The following 12 crystals of two elements were calculated with PBE in Quantum ESPRESSO. The table gives their elastic constant C44 and effective hole mass.

```
crystal	structure	C44 (GPa)	hole mass (mₑ)
ZnTe	zinc blende	29.88	0.180
ZnS	wurtzite	27.47	0.434
CdSe	wurtzite	12.60	0.171
Li3Sb	Fm-3m	47.91	0.287
RbH	rock salt	7.94	0.963
SiC	P6_3mc	157.84	0.613
MgTe	wurtzite	10.59	0.457
BP	zinc blende	184.70	0.282
BaO	rock salt	35.56	1.075
LiCl	rock salt	24.92	1.187
PbSe	rock salt	17.35	0.131
MgSe	rock salt	42.32	0.347
```

The elastic constant C44 and the effective hole mass show no clear relation in this table.